The table that follows reports the minimum optical phonon frequency, volume per atom and Poisson's ratio of 14 crystals of space group R3c, each calculated with MACE-MPA-0 in MACE 0.3.16.

| crystal | min. optical phonon at Γ (cm⁻¹) | volume per atom (Å³) | Poisson's ratio |
|---|---|---|---|
| MgTiO3 | 227 | 10.6 | 0.290 |
| TiAlO3 | 207 | 9.6 | 0.319 |
| CrGaO3 | 168 | 10.2 | 0.316 |
| VGaO3 | 138 | 10.4 | 0.341 |
| ScInO3 | 135 | 12.6 | 0.308 |
| MgPbO3 | 118 | 12.5 | 0.276 |
| ZrMnO3 | 115 | 13.1 | 0.341 |
| NaBiO3 | 112 | 13.8 | 0.284 |
| CuSnO3 | 109 | 11.5 | 0.396 |
| GdGaO3 | 104 | 11.7 | 0.288 |
| RuBiO3 | 90 | 12.8 | 0.366 |
| HfCoO3 | 89 | 11.9 | 0.320 |
| CdSnO3 | 89 | 12.8 | 0.302 |
| AlGaSe3 | 59 | 21.6 | 0.352 |

In general, the volume per atom is smaller where the minimum optical phonon frequency is higher, although the trend is not strict. Compare ZrMnO3 with HfCoO3. The minimum optical phonon frequency is higher for ZrMnO3 (115 cm⁻¹ against 89 cm⁻¹), but the volume per atom of ZrMnO3 is larger (13.1 Å³ against 11.9 Å³). The highest minimum optical phonon frequency in the table belongs to MgTiO3 (227 cm⁻¹), and the lowest belongs to AlGaSe3 (59 cm⁻¹).